We ran SevenNet-l3i5 calculations in SevenNet for 12 point defects in crystals that contain germanium. The table shows the resulting change in volume per atom and distance to the site's neighbours.

```
crystal	crystal structure	defect	change in volume (%)	mean distance to neighbours (Å)
Si2GeC2	R3m	25% In	9.112	2.1932
Ta2W3Si8Ge2	Fmm2	16.7% Bi	1.943	2.7898
Sc2SiGeO7	Cm	14.3% N	1.644	1.7469
Hf5GeN8	Pm	6.25% C	0.497	2.0761
CdCuGe	Ima2	As-doped, cell of 24 atoms	0.229	2.6392
Si3GeSn4	Pm	6.25% Sb	0.199	2.6880
Si3Ge4Sn	P-43m	Sb-doped, cell of 32 atoms	0.174	2.6513
Si5Ge3	Pm	P-doped, cell of 32 atoms	0.079	2.4114
Si3Ge	Cmcm	4.17% P	-0.014	2.4292
Fe3Ge	P6_3/mmc	Co-doped, cell of 24 atoms	-0.222	2.5630
Y4Ge3	I-43d	16.7% As	-0.513	3.0863
Si3Ge3SnC	Cm	Nb-doped, cell of 32 atoms	-2.359	2.0839
```

The distance to the site's neighbours ranges from 1.7469 Å for Sc2SiGeO7 with 14.3% N to 3.0863 Å for Y4Ge3 with 16.7% As. Sorting by change in volume per atom does not bring any clear order into the distance to the site's neighbours.